Listed are 16 crystals that contain indium with their band gaps, as calculated with rSCAN in GPAW 26.7.0. The calculations use structures relaxed with PBEsol. The mean atomic mass is not a calculated result but follows from the formula.

| crystal | structure | band gap (eV) | mean atomic mass (u) |
|---|---|---|---|
| InNiSb2 | P-4m2 | 0.0 | 104 |
| InAuSb2 | P3m1 | 0.0 | 139 |
| InAg3 | Cu3Au type | 0.0 | 110 |
| InGeSbSe4 | I-4m2 | 0.0 | 89 |
| GaIn2SbAs2 | Cm | 0.0 | 95 |
| InBi | P4/nmm | 0.0 | 162 |
| In3SbAsP | Cm | 0.2 | 95 |
| InAgSe2 | I-42d | 0.3 | 95 |
| In2AsP | R3m | 0.5 | 84 |
| GaInN2 | P-4m2 | 0.7 | 53 |
| AlGaInSb3 | Cm | 0.7 | 96 |
| Al3Ga2InSb6 | Cm | 0.9 | 89 |
| Ga3InN4 | P3m1 | 1.1 | 48 |
| Al3Ga2InP6 | Cm | 1.8 | 43 |
| AlInP2 | P-4m2 | 1.9 | 51 |
| GaInO3 | R-3 | 2.4 | 47 |

Where the mean atomic mass is higher, the band gap is mostly smaller. Against this tendency, AlGaInSb3 has a higher mean atomic mass than InGeSbSe4 (96 u against 89 u) and still a larger band gap (0.7 eV against 0.0 eV). Averaged over the 4 crystals that contain aluminium, the band gap is 1.3 eV. For the rest it is 0.4 eV.